Comparison of crystals that contain zirconium by band gaps

The 8 crystals that contain zirconium in the table were treated with PBEsol in the unnamed plane-wave code, and their band gaps are given as calculated. Unlike the other columns, the mean atomic mass comes from the formula, not from the calculations.

| crystal | structure | mean atomic mass (u) | band gap (eV) |
|---|---|---|---|
| Zr3S2 | R32 | 67.56 | 0.00 |
| Zr2C | R-3m | 64.82 | 0.00 |
| ZrN | zinc blende | 52.62 | 0.00 |
| ZrSeS | P3m1 | 67.42 | 0.37 |
| Zr3N4 | Pnma | 47.10 | 1.01 |
| PbZrO3 | Pm-3m | 69.28 | 2.34 |
| ZrO2 | I4_1/amd | 41.07 | 3.91 |
| ZrC | P6_3/mmc | 51.62 | 0.00 |

Ranked by mean atomic mass, the crystals show no orderly sequence in band gap.